The formation energy and density of states near the Fermi level of crystals that contain aluminium

Calculations with N12 in VASP 6.6.1 give the formation energy and density of states near the Fermi level of the 8 crystals that contain aluminium listed below. Unlike the other columns, the mean atomic mass comes from the chemical formula, not from the calculations.

| crystal | structure | mean atomic mass (u) | formation energy (eV/atom) | DOS within 0.2 eV of the Fermi level (states/eV per atom) |
|---|---|---|---|---|
| Ti5Al4Cu | P4/mmm | 41.08 | -0.3394 | 0.86 |
| Al5CoRu4 | P4/mmm | 59.81 | -0.6635 | 0.74 |
| Sc3Al3Ga2Ru | P-62m | 50.70 | -0.7142 | 0.55 |
| Al4Ni5Cu | P4/mmm | 46.49 | -0.6008 | 0.44 |
| Sc3Al3Ga2Ir | P-62m | 60.83 | -0.8488 | 0.38 |
| Sc3Al3Ga2Ni | P-62m | 45.99 | -0.7471 | 0.31 |
| Sc3Al3Ga2Pt | P-62m | 61.15 | -0.8956 | 0.27 |
| Al4CuIr5 | P4/mmm | 113.26 | -0.7520 | 0.25 |

The density of states near the Fermi level ranges from 0.25 states/eV per atom for Al4CuIr5 to 0.86 states/eV per atom for Ti5Al4Cu. There is a tendency for the density of states near the Fermi level to be higher in crystals whose formation energy is higher. The tendency does not hold for Al4Ni5Cu and Al5CoRu4. The formation energy of Al4Ni5Cu is higher (-0.6008 eV/atom against -0.6635 eV/atom), but its density of states near the Fermi level is lower (0.44 states/eV per atom against 0.74 states/eV per atom). Among the 4 crystals that contain gallium, the mean density of states near the Fermi level is 0.38 states/eV per atom. The other crystals give a mean of 0.57 states/eV per atom.